We consider 7 crystals of space group P4/mmm. Their minimum direct gaps were calculated at the WC level with FLEUR and are listed in the table. All structures used here were relaxed beforehand with LDA. The mean atomic mass needs no calculation, since it follows from the chemical formula alone.

| crystal | minimum direct gap (eV) | mean atomic mass (u) |
|---|---|---|
| ScAlN2 | 0.572 | 24.99 |
| CsPbIBr2 | 1.032 | 125.36 |
| ScInN2 | 1.054 | 46.95 |
| CsPbBr2Cl | 1.240 | 107.07 |
| NaTaSO2 | 1.390 | 53.60 |
| CsPbBr2F | 1.521 | 103.78 |
| TiOF2 | 2.190 | 25.47 |

Sorting the crystals by minimum direct gap does not bring any clear order into their mean atomic masses. Among these crystals, TiOF2 has the largest minimum direct gap, 2.190 eV, and ScAlN2 the smallest, 0.572 eV.

Calculations of this kind do not show whether all of these crystals can be made, and some of them exist only on paper.